All values in the table were calculated with PET-OMat-S in UPET and give the density, maximum zone-centre phonon frequency without LO shift, elastic constant C11 and bulk modulus of 15 crystals of three elements.

| crystal | structure | density (g/cm³) | max. phonon at Γ, no LO shift (cm⁻¹) | C11 (GPa) | bulk modulus (GPa) |
|---|---|---|---|---|---|
| MnPtO3 | R3c | 8.598 | 552 | 266 | 163.5 |
| Y2InN3 | P-3m1 | 6.539 | 552 | 295 | 151.2 |
| FeNiSi4 | P4/mmm | 4.824 | 372 | 209 | 143.5 |
| SiGe4Sn | P3m1 | 4.803 | 366 | 104 | 53.6 |
| TaNbSi2 | P4/mmm | 7.961 | 359 | 201 | 144.6 |
| Al5Sb4As | R3m | 4.010 | 347 | 95 | 51.2 |
| AlRu2Mo | Heusler | 9.471 | 300 | 298 | 237.3 |
| ScAlSb2 | P3m1 | 3.950 | 287 | 55 | 42.4 |
| SrYMg4 | P6_3mc | 2.685 | 279 | 57 | 33.1 |
| CoCuSe2 | P3m1 | 5.793 | 253 | 72 | 57.3 |
| CoPtGe | half-Heusler | 11.892 | 245 | 224 | 167.2 |
| TaCo2Ag | Heusler | 12.292 | 226 | 222 | 194.2 |
| InAgSe2 | P3m1 | 5.394 | 203 | 61 | 41.5 |
| SrGaAg2 | R-3m | 6.148 | 154 | 87 | 41.6 |
| InPd2Sb | P4/mmm | 9.857 | 136 | 130 | 104.2 |

Of all entries, TaCo2Ag has the highest density and SrYMg4 the lowest density, with 12.292 g/cm³ and 2.685 g/cm³. A higher bulk modulus mostly goes with a higher density. Compared with InPd2Sb, Y2InN3 has the higher bulk modulus (151.2 GPa against 104.2 GPa), yet its density is lower, at 6.539 g/cm³ against 9.857 g/cm³. FeNiSi4 and SrGaAg2 also run counter to the trend, with bulk modulus values of 143.5 GPa and 41.6 GPa but density values of 4.824 g/cm³ and 6.148 g/cm³, respectively, i.e., a higher bulk modulus but a lower density for FeNiSi4. The mean density is 9.992 g/cm³ for the 3 crystals that contain cobalt and 6.187 g/cm³ for the others.